Calculated band gaps of crystals of three elements

For 7 crystals of three elements, band gaps were computed. The method was r2SCAN, and the program was VASP 6.6.1. The table shows the results. Before these calculations, the structures had been relaxed with r2SCAN+rVV10. No calculation is needed for the mean atomic mass. The formula gives it.

```
crystal,mean atomic mass (u),band gap (eV)
HfPtS4 (P2/m),83.64,0.98
PtMoSe4 (P2/m),101.15,0.00
Bi2Te2Se (R-3m),150.43,0.52
Bi2Te2S (R-3m),141.04,0.59
MoPI (P6_3mc),84.61,0.00
InGeTe3 (P-31m),114.05,0.75
TaMo3Te8 (Imm2),124.13,0.00
```

HfPtS4 and MoPI have nearly the same mean atomic mass, 83.64 u and 84.61 u. Their band gap differs clearly: 0.98 eV against 0.00 eV. Here the mean atomic mass says little about the band gap. No clear trend is seen. The crystals that contain molybdenum number 3. Their band gap is 0.00 eV on average, against 0.71 eV for the others.